# Computed ionisation energy and minimum direct gap across films that contain hydrogen

The values below are ionisation energy and minimum direct gap of 9 films that contain hydrogen, computed with HSEsol as implemented in VASP 6.6.1. A prior relaxation with PBEsol provided the crystal structures for these calculations.

| crystal | crystal structure | film | ionisation energy (eV) | minimum direct gap (eV) |
|---|---|---|---|---|
| NaAgH2F4(010) | C2/m | 7.0 Å | 7.30 | 4.7 |
| Ca2HF3(010) | – | 7 Å, H at the surface | 6.60 | 5.7 |
| Na4H2ICl(11-20) | – | 7 Å, I at the surface | 6.04 | 4.4 |
| Na4H2BrCl(11-20) | – | 7 Å, Br at the surface | 5.78 | 4.3 |
| Na2HCl(11-20) | – | 7 Å, Cl at the surface | 5.54 | 4.3 |
| NaLiH4N2(010) | Fdd2 | 10.5 Å | 4.97 | 3.6 |
| Na4H2ClF(11-20) | – | 7 Å, F at the surface | 4.68 | 3.7 |
| BaH2(001) | Pnma | 7.8 Å | 4.35 | 3.5 |
| K4NiPtH4(110) | P4/mmm | 5.7 Å | 2.77 | 1.2 |

In this table, ionisation energy and minimum direct gap tend to rise together. The tendency does not hold for NaAgH2F4(010) and Ca2HF3(010). With 7.30 eV against 6.60 eV, NaAgH2F4(010) leads in ionisation energy, while its minimum direct gap of 4.7 eV is smaller than the 5.7 eV of Ca2HF3(010). Of all entries, NaAgH2F4(010) has the highest ionisation energy, 7.30 eV, and K4NiPtH4(110) the lowest, 2.77 eV.